# Table of density of states near the Fermi level and formation energy: crystals that contain molybdenum

This table holds calculated density of states near the Fermi level and formation energy for 10 crystals that contain molybdenum. The method is r2SCAN, and the program is VASP. The mean atomic mass is not a calculated result. It follows from the formula.

| crystal | structure | mean atomic mass (u) | DOS within 0.2 eV of the Fermi level (states/eV per atom) | formation energy (eV/atom) |
|---|---|---|---|---|
| Ru3Mo2 | P-3m1 | 99.02 | 0.9 | 0.16 |
| TiCu2Mo | P-6m2 | 67.73 | 0.9 | 0.27 |
| Ta3WMo2 | Amm2 | 153.10 | 0.7 | -0.09 |
| RuMoN2 | P3m1 | 56.26 | 0.6 | 0.03 |
| Hf2TiMoSi4 | Pmmm | 76.64 | 0.5 | -0.34 |
| ZrTi2MoSi4 | C2/m | 49.41 | 0.5 | -0.55 |
| Ti3MoSi4 | Pmm2 | 43.99 | 0.4 | -0.40 |
| TaW3Mo | Fmm2 | 165.68 | 0.4 | -0.05 |
| AlMoN2 | Pmma | 37.74 | 0.4 | -0.71 |
| Sr2MnMoO6 | Fm-3m | 42.21 | 0.3 | -2.70 |

A higher formation energy tends to go with a higher density of states near the Fermi level. Against this tendency, the formation energy of TaW3Mo exceeds that of ZrTi2MoSi4 (-0.05 eV/atom against -0.55 eV/atom), while its density of states near the Fermi level is lower: 0.4 states/eV per atom against 0.5 states/eV per atom.